**Crystals of space group Pm that contain germanium, calculated lattice parameter b, density of states near the Fermi level and lattice parameter c**

Unnamed-code calculations with LDA gave the lattice parameter b, density of states near the Fermi level and lattice parameter c of the 7 crystals of space group Pm that contain germanium set out in the table. The mean atomic mass is not a calculated result. It follows directly from the formula.

```
crystal     b (Å)  mean atomic mass (u)  DOS within 0.2 eV of the Fermi level (states/eV per atom)   c (Å)
CoPdSiGe     3.28                 66.52                                                       0.29  6.0036
PdPtSiGe     3.54                100.55                                                       0.25  6.0143
SiGe4Sn2Pb   4.20                 95.40                                                       0.09  7.2729
NiPdSiGe     3.40                 66.46                                                       0.26  5.8687
CoNiPd2Ge4   3.40                 77.62                                                       0.31  5.9977
Ni4Si3Ge     3.36                 48.96                                                       0.27  5.5230
PdIrSiGe     3.52                 99.84                                                       0.19  6.0833
```

Of the crystals listed, SiGe4Sn2Pb has the largest lattice parameter c, at 7.2729 Å, whilst Ni4Si3Ge has the smallest, at 5.5230 Å. Where the lattice parameter c is larger, the mean atomic mass is mostly higher as well, though not in every case. It does not hold for SiGe4Sn2Pb against PdPtSiGe: lattice parameter c 7.2729 Å against 6.0143 Å, but mean atomic mass 95.40 u against 100.55 u, so the mean atomic mass of SiGe4Sn2Pb is lower. Taking only the 3 crystals that contain nickel gives a mean lattice parameter c of 5.7965 Å. The rest of the table gives 6.3435 Å.